Calculated mean nearest-neighbour distance, band gap, electron affinity and ionisation energy of films that contain tellurium

The table lists the mean nearest-neighbour distance, band gap, electron affinity and ionisation energy of 7 films that contain tellurium, calculated with PBEsol in Quantum ESPRESSO 7.5.

| crystal | crystal structure | film | mean nearest-neighbour distance (Å) | band gap (eV) | electron affinity (eV) | ionisation energy (eV) |
|---|---|---|---|---|---|---|
| LaSbTe(101) | P4/nmm | 7.9 Å | 3.06 | 0.3 | 4.7 | 4.960 |
| NaLaTe2(10-10) | R-3m | 5.3 Å | 3.03 | 0.5 | 4.0 | 4.540 |
| CdAg2SiTe4(100) | I-42m | 15.7 Å | 2.61 | 0.8 | 4.6 | 5.436 |
| Cd3Te2Se(10-10) | – | 12 Å, Se at the surface | 2.69 | 1.1 | 4.4 | 5.494 |
| CaTe(110) | – | 9 Å, Ca at the surface | 3.05 | 1.5 | 2.9 | 4.433 |
| MgCd4Te2Se3(11-20) | R3m | 8.8 Å | 2.62 | 1.5 | 4.1 | 5.589 |
| MgZnTe2(11-20) | R3m | 8.8 Å | 2.64 | 2.1 | 3.4 | 5.534 |

- At the extremes of mean nearest-neighbour distance stand LaSbTe(101) with 3.06 Å and CdAg2SiTe4(100) with 2.61 Å.
- As a tendency, crystals whose ionisation energy is higher have a smaller mean nearest-neighbour distance.
- The tendency does not hold for MgZnTe2(11-20) and CdAg2SiTe4(100): the ionisation energy of MgZnTe2(11-20) is higher (5.534 eV against 5.436 eV), but its mean nearest-neighbour distance, 2.64 Å, is larger than that of CdAg2SiTe4(100), 2.61 Å.